## Films with (110) faces that contain oxygen and their surface energy and band gap

We ran PBE calculations in GPAW 26.7.0 with local orbitals on 6 films with (110) faces that contain oxygen, and what you see in the table are the resulting surface energy and band gap.

\begin{tabular}{lrrrr}
\hline
crystal & crystal structure & film & surface energy (J/m²) & band gap (eV) \\
\hline
Pb2ClOF(110) & Cmme & 5.3 Å & 0.4 & 3.0 \\
ScPO4(110) & I4\_1/amd & 7.1 Å & 0.8 & 3.8 \\
SiO2(110) & I-4 & 6.3 Å & 1.6 & 3.9 \\
SiGeO4(110) & I4\_1md & 8.7 Å & 0.9 & 2.6 \\
ZnO(110) & rock salt & 9.2 Å & 1.6 & 0.0 \\
AgIO4(110) & I-42m & 11.1 Å & 0.2 & 0.5 \\
\hline
\end{tabular}

For band gap, the two ends are SiO2(110) at 3.9 eV and ZnO(110) at 0.0 eV. Knowing the surface energy of a crystal in this table doesn't really tell you much about its band gap.